Each row of the table is one of 10 crystals of space group P-3m1. The columns give the volume per atom, formation energy and density. All entries were obtained with SevenNet-l3i5 in SevenNet.

| crystal | volume per atom (Å³) | formation energy (eV/atom) | density (g/cm³) |
|---|---|---|---|
| CuPd | 13.75 | -0.0596 | 10.3 |
| HfCu2P2 | 15.38 | -0.6288 | 7.9 |
| ZrRuN2 | 11.68 | -0.4041 | 7.8 |
| CoIr2Si6 | 14.56 | -0.4982 | 7.8 |
| Gd8SeS3O8 | 17.61 | -3.1304 | 7.4 |
| AlInAs2 | 21.72 | -0.1521 | 5.6 |
| CaZn2Sb2 | 26.23 | -0.4525 | 5.2 |
| CsCu3O2 | 21.88 | -0.7450 | 4.5 |
| Cs3Sb2Br9 | 40.96 | -1.3004 | 3.9 |
| Rb2ZnCuCl6 | 26.43 | -1.3056 | 3.2 |

- Sorted by density, the table starts with Rb2ZnCuCl6 at 3.2 g/cm³. It ends with CuPd at 10.3 g/cm³.
- The table shows a tendency. A larger volume per atom usually comes with a lower density.
- HfCu2P2 and ZrRuN2 go against this tendency. HfCu2P2 has the larger volume per atom, 15.38 Å³ against 11.68 Å³. Yet its density is higher, 7.9 g/cm³ against 7.8 g/cm³.
- Density is the mean atomic mass divided by the volume per atom. With mass in u and volume in Å³, the quotient is multiplied by 1.6605. The result is in g/cm³.